Take 8 films that contain zinc. Their electron affinity and mean nearest-neighbour distance, as listed below, were obtained from PBEsol calculations in VASP.

```
crystal          crystal structure                    film  electron affinity (eV)  mean nearest-neighbour distance (Å)
MgZn2CdO4(010)                  Cm                   6.7 Å                   4.369                                 1.94
ZnO(110)                 rock salt                   6.0 Å                   5.241                                 2.01
Mg2Zn3S5(11-20)                R3m                   3.9 Å                   3.258                                 2.28
MgZnSeS(11-20)                P3m1                   4.0 Å                   3.273                                 2.32
CdZnS2(11-20)                  R3m                   5.9 Å                   3.904                                 2.32
Zn2PI(11-20)                   R3m                   4.0 Å                   3.280                                 2.34
ZnSnSb2(110)                     –  9 Å, Sb at the surface                   4.482                                 2.67
SrZn2Sb2(10-11)              P-3m1                   6.9 Å                   3.793                                 2.73
```

Put the electron affinity next to the mean nearest-neighbour distance. No clear pattern shows up in this set. In the table, SrZn2Sb2(10-11) has the largest mean nearest-neighbour distance. That value is 2.73 Å. At the other end sits MgZn2CdO4(010), with 1.94 Å.